Calculated mean nearest-neighbour distance, layer spacing and energy above the bulk of sheets that contain sulfur

For 6 sheets that contain sulfur, the table gives mean nearest-neighbour distance, layer spacing and energy above the bulk. The values come from optB88-vdW calculations that I run in SIESTA.

```
crystal,form,mean nearest-neighbour distance (Å),layer spacing (Å),energy above the bulk (J/m²)
NiSBr,2 layers,2.330,7.668,0.45
WS2,3 layers,2.436,6.205,0.43
NbS2Cl2,2 layers,2.363,6.202,0.39
ZrHfS4,2 layers,2.559,5.846,0.42
ZrSnS4,2 layers,2.592,5.843,0.42
Pt2SnS6,2 layers,2.454,5.650,0.35
```

The layer spacing is largest for NiSBr, at 7.668 Å, and smallest for Pt2SnS6, at 5.650 Å. Crystals with a larger layer spacing mostly have a higher energy above the bulk as well, though not without exception. NbS2Cl2 and ZrSnS4 go against this: NbS2Cl2 has the larger layer spacing (6.202 Å against 5.843 Å), yet its energy above the bulk is lower, 0.39 J/m² against 0.42 J/m².